Computed Debye temperature, Poisson's ratio and elastic constant C12 of crystals that contain cobalt

For 18 crystals that contain cobalt we compute the Debye temperature, Poisson's ratio and elastic constant C12 with PET-OMat-S in UPET. The table gives the values.

| crystal | elastic Debye temperature (K) | Poisson's ratio | C12 (GPa) |
|---|---|---|---|
| YAl8Co4 (I4/mmm) | 558.21 | 0.2353 | 66.8 |
| FeCo6Pt (P4/mmm) | 413.28 | 0.2434 | 108.6 |
| TaCo2Rh (P4/mmm) | 455.96 | 0.2637 | 196.5 |
| Co3Rh (R-3m) | 473.61 | 0.2649 | 118.2 |
| La2FeCoO6 (Fm-3m) | 539.62 | 0.2675 | 98.2 |
| CoCuRu2 (P-6m2) | 459.31 | 0.2770 | 147.3 |
| Nb4Co4SiGe3 (P-43m) | 462.41 | 0.2823 | 116.1 |
| Ti2CoCu (P4mm) | 417.35 | 0.3110 | 111.0 |
| CoCuPt (P3m1) | 345.11 | 0.3118 | 132.5 |
| Hf2CoNi3Si4 (P-4m2) | 408.87 | 0.3161 | 120.5 |
| CoCuSn4 (P4/mmm) | 209.71 | 0.3328 | 60.1 |
| MnCoPt6 (P4mm) | 277.73 | 0.3351 | 171.0 |
| Ti2Ta2Co5Ni (P4mm) | 356.28 | 0.3387 | 171.9 |
| TiCoNiMo (F-43m) | 395.15 | 0.3467 | 160.6 |
| HfCo3 (R-3m) | 305.54 | 0.3489 | 122.3 |
| Ta8Co (I4/mmm) | 226.91 | 0.3827 | 152.7 |
| LiInCo4Se8 (F-43m) | 205.27 | 0.3882 | 60.5 |
| CoCuTeSe (R3m) | 208.70 | 0.3882 | 65.7 |

Among the crystals, YAl8Co4 reaches the highest Debye temperature with 558.21 K, while LiInCo4Se8 shows the lowest Debye temperature with 205.27 K. Sorting by Poisson's ratio, we find that the Debye temperature mostly falls as the Poisson's ratio rises. A case that does not fit is the comparison of Nb4Co4SiGe3 (Poisson's ratio 0.2823, Debye temperature 462.41 K) with FeCo6Pt (Poisson's ratio 0.2434, Debye temperature 413.28 K), where the higher Poisson's ratio is accompanied by a higher Debye temperature. The Poisson's ratio barely separates CoCuSn4 (0.3328) from Ti2Ta2Co5Ni (0.3387), while the Debye temperature does: 209.71 K against 356.28 K.